## Calculated minimum direct gaps of crystals that contain arsenic

For 21 crystals that contain arsenic, the minimum direct gaps were calculated with WC. The calculations were run in GPAW, and the results are collected in the table below. The structures were not relaxed at the level used here. They were relaxed beforehand with r2SCAN. The mean atomic mass is not a calculated result. It follows directly from the chemical formula.

```
crystal        structure  minimum direct gap (eV)  mean atomic mass (u)
Al3InSb3As            Cm                     0.28                 79.50
MgGeAsP       I2_12_12_1                     1.16                 50.71
GaAs         zinc blende                     0.42                 72.32
AlGaInAs3             Cm                     0.47                 72.72
GaIn2AsP2           Imm2                     0.43                 72.71
IrAs2             P2_1/c                     0.98                114.02
Ga2In2AsP3            Pm                     0.21                 67.12
Ga6As5P               Cm                     0.61                 68.66
TaNb2AsO10            Pm                     2.20                 42.98
BeSiAs2            I-42d                     0.93                 46.74
B3AsP2              P3m1                     2.71                 28.22
In5AsP4               Cm                     0.24                 77.29
AlGa2As2P           P3m1                     1.02                 57.87
Ga2InAs2P          I-4m2                     0.31                 72.51
BAs          zinc blende                     3.42                 42.87
AlInAs2              R3m                     0.45                 72.91
B3SbAs2             P3m1                     1.55                 50.67
Al5Ga3As4P4           Cm                     0.39                 47.98
AlIn2AsP2           Imm2                     0.93                 65.58
In2BAsP2            Imm2                     0.57                 62.89
Al2GaAs3           I-4m2                     1.23                 58.08
```

The table shows a tendency for the minimum direct gap to decrease as the mean atomic mass increases. The tendency does not hold for IrAs2 and Ga2In2AsP3. Of the two, IrAs2 has the higher mean atomic mass, at 114.02 u compared with 67.12 u. Its minimum direct gap, however, is larger: 0.98 eV compared with 0.21 eV. Averaged over the 4 crystals that contain boron, the minimum direct gap is 2.06 eV. The remaining crystals average 0.72 eV. The minimum direct gap ranges from 0.21 eV for Ga2In2AsP3 to 3.42 eV for BAs. Such calculations do not establish that the crystals can be made. Some of them have been described only on paper.